This table holds the calculated volume per atom and maximum atomic spin moment of 10 crystals that contain calcium. The calculations were done in VASP at the PBE level. No calculation is involved in the mean atomic mass. It is fixed by the formula.

| crystal | structure | mean atomic mass (u) | volume per atom (Å³) | max. spin moment of an atom (μB) |
|---|---|---|---|---|
| Ca11Zn4Fe2As12 | C2/m | 59.07 | 23.1 | 2.76 |
| Ca3Mn4Ge4 | I-43m | 57.32 | 19.1 | 1.58 |
| Ca5Mn2Bi6 | Pbam | 120.32 | 31.5 | 3.85 |
| CaNi4B | P6/mmm | 47.61 | 12.5 | 0.00 |
| Ca2Al6Ga6Ni5 | R-3m | 50.20 | 15.8 | 0.00 |
| Ca2Co5C4 | Fmmm | 38.44 | 10.8 | 0.41 |
| CaCu5O6 | P3m1 | 37.82 | 12.6 | 0.50 |
| CaIn4Fe | Cmcm | 92.53 | 23.9 | 2.25 |
| Ca2CoPd2As4 | I4/mmm | 72.40 | 19.1 | 0.00 |
| Ca2FePd2Sb4 | I4/mmm | 92.88 | 23.3 | 2.17 |

If you take only the 3 crystals that contain iron, the mean maximum atomic spin moment is 2.39 μB, compared with 0.91 μB for the rest. Crystals with a larger maximum atomic spin moment mostly have a larger volume per atom as well. This does not hold for CaCu5O6 and Ca2CoPd2As4. The maximum atomic spin moment of CaCu5O6 is larger (0.50 μB against 0.00 μB), but its volume per atom of 12.6 Å³ is smaller than the 19.1 Å³ of Ca2CoPd2As4.

PBE usually gives volumes slightly larger than measured, and so densities slightly too low.